## Mean nearest-neighbour distance and density of crystals of space group I4_1md

Below are r2SCAN+D3(BJ) values of mean nearest-neighbour distance and density for 6 crystals of space group I4_1md, obtained with the unnamed plane-wave code. The mean atomic mass requires no calculation beyond the formula.

| crystal | mean atomic mass (u) | mean nearest-neighbour distance (Å) | density (g/cm³) |
|---|---|---|---|
| VGeS4 | 41.97 | 2.28 | 3.7 |
| TiSnO4 | 38.43 | 1.97 | 5.7 |
| HfTiO4 | 48.39 | 1.97 | 7.0 |
| TiMoN | 52.61 | 2.06 | 7.4 |
| TaP | 105.96 | 2.51 | 11.3 |
| TaAs | 127.94 | 2.60 | 12.4 |

The density is highest for TaAs, at 12.4 g/cm³, and lowest for VGeS4, at 3.7 g/cm³. Mean atomic mass and density tend to increase together across the table. One departure: VGeS4 exceeds TiSnO4 in mean atomic mass (41.97 u against 38.43 u), while its density of 3.7 g/cm³ is lower than the 5.7 g/cm³ of TiSnO4. VGeS4 is less dense than TiSnO4 despite its heavier atoms, because they take up more room (18.7 Å³ against 11.2 Å³ per atom).